### Computed density, bulk modulus and Young's modulus for a set of crystals that contain oxygen

The table holds density, bulk modulus and Young's modulus for 10 crystals that contain oxygen. The values come from PBEsol calculations run in VASP. The mean atomic mass is not a calculated result. It follows from the formula.

```
crystal	mean atomic mass (u)	density (g/cm³)	bulk modulus (GPa)	Young's modulus (GPa)
InPO4 (P3_121)	35	4.14	19	26.0
Sr3SiO (Imma)	61	4.08	51	60.5
YCuTeO (Pmm2)	74	6.04	79	81.6
B3SbO6 (C2)	25	3.73	51	83.7
Rb2Zr2O5 (P4/mmm)	48	4.86	90	105.4
ZnCu3O4 (Pm-3m)	40	7.16	201	135.6
NbMnO4 (I-4m2)	35	4.93	158	138.8
Y2TaNbO8 (P2)	48	6.65	160	189.0
ScAlO3 (R3m)	24	3.84	206	251.5
Hf2CO (P-3m1)	96	13.48	228	337.8
```

On the whole, sorting by bulk modulus also sorts by Young's modulus, with some departures. YCuTeO and B3SbO6 do not fit. The bulk modulus is higher for YCuTeO (79 GPa against 51 GPa), while the Young's modulus of YCuTeO is lower (81.6 GPa against 83.7 GPa). Of all entries, Hf2CO has the highest Young's modulus, at 337.8 GPa, and InPO4 the lowest, at 26.0 GPa.